**Calculated band gap and formation energy of crystals of space group P2/c**

Listed below are 10 crystals of space group P2/c with their band gap and formation energy. The values were calculated in GPAW at the PBE+D3(BJ) level. The mean atomic mass in the table was not a result of the calculations but followed from the formula.

| crystal | mean atomic mass (u) | band gap (eV) | formation energy (eV/atom) |
|---|---|---|---|
| MgCdCl4 | 46.42 | 4.012 | −1.6070 |
| HfCl4 | 64.06 | 3.887 | −1.9597 |
| ZrCl4 | 46.60 | 3.558 | −1.9506 |
| ZrBr4 | 82.17 | 2.742 | −1.6530 |
| TiCl4 | 37.93 | 2.387 | −1.6782 |
| SnCl4 | 52.10 | 2.322 | −1.0521 |
| HfI4 | 137.22 | 2.006 | −1.2542 |
| ZrI4 | 119.76 | 1.717 | −1.2755 |
| TiBr4 | 73.50 | 1.684 | −1.4099 |
| HfVS4 | 59.61 | 0.000 | −1.2706 |

Where the band gap was larger, the formation energy was usually lower. The tendency did not hold for SnCl4 and TiBr4. SnCl4 had a band gap of 2.322 eV and a formation energy of −1.0521 eV/atom, while TiBr4 had 1.684 eV and −1.4099 eV/atom, so the larger band gap came with the higher formation energy. Splitting the table into the 5 crystals that contain chlorine and the rest gave mean band gaps of 3.233 eV and 1.630 eV.